The table lists the mean nearest-neighbour distance, formation energy and density of 15 crystals that contain aluminium, calculated with MACE-MPA-0 in MACE.

\begin{tabular}{lrrrr}
\hline
crystal & structure & mean nearest-neighbour distance (Å) & formation energy (eV/atom) & density (g/cm³) \\
\hline
AlB2Sb2P & P3m1 & 2.30 & 0.2226 & 4.80 \\
CrAlFeSb & P2\_1 & 2.53 & 0.1065 & 6.99 \\
Al3Ga4InSb8 & P1 & 2.69 & -0.1596 & 4.92 \\
Al3Co & R-3m & 2.53 & -0.1702 & 4.10 \\
KAlH4 & I-4m2 & 1.83 & -0.2165 & 1.24 \\
BaEuAl8 & Cmmm & 2.80 & -0.2482 & 3.76 \\
Al4Sb2AsP & Cm & 2.48 & -0.3227 & 3.73 \\
AlFe & CsCl type & 2.47 & -0.3239 & 5.89 \\
ScAlIn2N4 & P4mm & 2.11 & -0.5591 & 6.35 \\
Hf2AlSi2 & Immm & 2.54 & -0.6246 & 8.84 \\
TiAl2N3 & Pmmn & 2.04 & -1.3455 & 4.49 \\
AlRuBi2O6 & I4/m & 2.04 & -1.5726 & 9.02 \\
TiAlBi2O6 & Amm2 & 1.95 & -2.1987 & 7.77 \\
KNb2AlO6 & P4/mmm & 2.19 & -2.2495 & 4.33 \\
Al4SiSnO10 & Amm2 & 1.84 & -2.7885 & 4.14 \\
\hline
\end{tabular}

No clear relation between density and formation energy emerges from the table.